### Calculated maximum atomic spin moment and maximum gap near the Fermi level of point defects in crystals that contain manganese

LDA calculations in CP2K 2026.2 give the maximum atomic spin moment and maximum gap near the Fermi level of the 10 point defects in crystals that contain manganese listed here. The structures were relaxed beforehand with r2SCAN.

| crystal | crystal structure | defect | max. spin moment of an atom (μB) | max. gap near the Fermi level (eV) |
|---|---|---|---|---|
| Cs2MnTe2 | Ibam | H interstitial, cell of 31 atoms | 4.543 | 1.282 |
| MnH4Cl2O2 | C2/m | H vacancy, cell of 35 atoms | 4.800 | 0.717 |
| MnS | R-3m | H interstitial, cell of 29 atoms | 4.484 | 0.692 |
| MnSiN2 | Pna2_1 | Sb-doped, cell of 32 atoms | 4.430 | 0.621 |
| MnGa2S4 | I-4 | Pb-doped, cell of 35 atoms | 4.630 | 0.586 |
| MnSbSe2I | C2/m | Mn-on-Sb antisite, cell of 30 atoms | 4.738 | 0.504 |
| MnCd3Te4 | Pmm2 | Bi-doped, cell of 32 atoms | 4.633 | 0.425 |
| MnGa2Se4 | I-4 | 10% Ge | 4.641 | 0.411 |
| MnHO2 | P2_1/c | Cl-doped, cell of 32 atoms | 4.433 | 0.401 |
| Mn2CrO4 | C2/c | N-doped, cell of 28 atoms | 4.546 | 0.275 |

At 1.282 eV, the maximum gap near the Fermi level of the H interstitial in Cs2MnTe2 is the largest in the table. At 0.275 eV, that of N-doped Mn2CrO4 is the smallest. The maximum atomic spin moment does not follow the maximum gap near the Fermi level in any clear way here.